### Crystals of three elements: calculated elastic constant C44 and elastic constant C11

For this exercise we took 10 crystals of three elements and calculated their elastic constant C44 and elastic constant C11 with MACE-MPA-0, using MACE 0.3.16. The results are in the table. The mean atomic mass in the table was not a result of the calculations. It followed directly from the chemical formula.

```
crystal,C44 (GPa),C11 (GPa),mean atomic mass (u)
CdAl2O4 (R3m),21.1,245.5,32.9
Y2CuO4 (I4/mmm),25.7,273.9,43.6
Ni8CN (Fm-3m),66.4,361.4,49.6
Re2MoO9 (P4/mmm),59.3,550.5,51.0
Al2CoAg (P4mm),78.3,112.5,55.2
LuGaO3 (R3c),64.5,285.3,58.5
In6AsP5 (P3m1),23.4,108.8,76.6
MnCu3Sb2 (P4mm),26.1,102.8,81.5
CoNiSn4 (P4/mmm),24.9,124.1,98.7
ErAlAu (half-Heusler),18.8,94.4,130.4
```

The mean atomic mass and the elastic constant C11 tended to move in opposite directions. Crystals whose mean atomic mass was higher mostly had an elastic constant C11 that was lower. The trend did not hold for every pair. Re2MoO9 had the higher mean atomic mass (51.0 u against 32.9 u), yet its elastic constant C11 (550.5 GPa) was higher than that of CdAl2O4 (245.5 GPa).